# Results for crystals of two elements: formation energy and mean nearest-neighbour distance

This memo collects calculated formation energy and mean nearest-neighbour distance for 17 crystals of two elements. The calculations were run with SevenNet-l3i5 in SevenNet 0.13.0. The mean atomic mass column follows from the chemical formula and does not depend on the calculations.

| crystal | structure | formation energy (eV/atom) | mean atomic mass (u) | mean nearest-neighbour distance (Å) |
|---|---|---|---|---|
| SiO2 | P4_12_12 | -2.799 | 20.0 | 1.62 |
| Cr2B | I4/mcm | -0.441 | 38.3 | 2.18 |
| Lu2O3 | R-3c | -3.660 | 79.6 | 2.18 |
| LuO2 | P4/nmm | -2.760 | 69.0 | 2.28 |
| NiSi | NiAs type | -0.414 | 43.4 | 2.34 |
| NiSi | C2 | -0.325 | 43.4 | 2.39 |
| SiGe3 | P3m1 | 0.022 | 61.5 | 2.44 |
| Si5Sn3 | Pm | 0.163 | 62.1 | 2.47 |
| GaAs | wurtzite | -0.335 | 72.3 | 2.49 |
| Ni3Ge | Cu3Au type | -0.284 | 62.2 | 2.52 |
| Zn11Co2 | I-43m | -0.109 | 64.4 | 2.56 |
| SiSn | R-3m | 0.166 | 73.4 | 2.59 |
| AgW | Pmma | 0.688 | 145.9 | 2.72 |
| LiAu | CsCl type | -0.544 | 102.0 | 2.72 |
| ReMo | R-3m | 0.111 | 141.1 | 2.80 |
| AgPt3 | Cu3Au type | 0.031 | 173.3 | 2.83 |
| La3Al | Cu3Au type | -0.208 | 110.9 | 3.52 |

- The largest mean nearest-neighbour distance in the table belongs to La3Al (3.52 Å), and the smallest belongs to SiO2 (1.62 Å).
- In most cases, a larger mean nearest-neighbour distance goes together with a higher mean atomic mass.
- One exception: Si5Sn3 has a larger mean nearest-neighbour distance than Lu2O3 (2.47 Å against 2.18 Å), while the mean atomic mass of Si5Sn3 is lower (62.1 u against 79.6 u).
- Another exception is SiGe3 compared with LuO2. The mean nearest-neighbour distance of SiGe3 is larger, at 2.44 Å versus 2.28 Å, but its mean atomic mass (61.5 u) is lower than that of LuO2 (69.0 u).